The table lists the work function and density of states near the Fermi level of 8 films with (010) faces. All values were calculated with LDA in Quantum ESPRESSO. The crystal structures were relaxed beforehand with PBEsol. This is a different method.

| crystal | crystal structure | film | work function (eV) | DOS within 0.2 eV of the Fermi level (states/eV per atom) |
|---|---|---|---|---|
| FeNiPd(010) | Imm2 | 8.8 Å | 4.952 | 1.09 |
| NiPdSi2(010) | Pmn2_1 | 16.1 Å | 5.021 | 0.39 |
| NiPtSi2(010) | – | 12 Å, Pt at the surface | 5.003 | 0.49 |
| PtIrSi2(010) | P2_1/m | 7.1 Å | 5.112 | 0.44 |
| TiSi(010) | Cmmm | 10.3 Å | 3.922 | 0.73 |
| TaW2Mo(010) | Cmm2 | 11.3 Å | 4.985 | 0.68 |
| Ti2Al3Ir(010) | – | 12 Å, Ir at the surface | 4.426 | 0.77 |
| ZrSi(010) | Cmcm | 9.9 Å | 3.482 | 0.94 |

- At the top of the range in density of states near the Fermi level stands FeNiPd(010), with 1.09 states/eV per atom. At the bottom stands NiPdSi2(010), with 0.39 states/eV per atom.
- A tendency is seen between density of states near the Fermi level and work function. Where the density of states near the Fermi level is higher, the work function is mostly smaller.
- One exception is FeNiPd(010) compared with TiSi(010): FeNiPd(010) has the higher density of states near the Fermi level of the two (1.09 states/eV per atom against 0.73 states/eV per atom), yet its work function is larger (4.952 eV against 3.922 eV).
- A mean density of states near the Fermi level of 0.60 states/eV per atom is obtained for the 5 crystals that contain silicon. The remaining crystals give 0.85 states/eV per atom.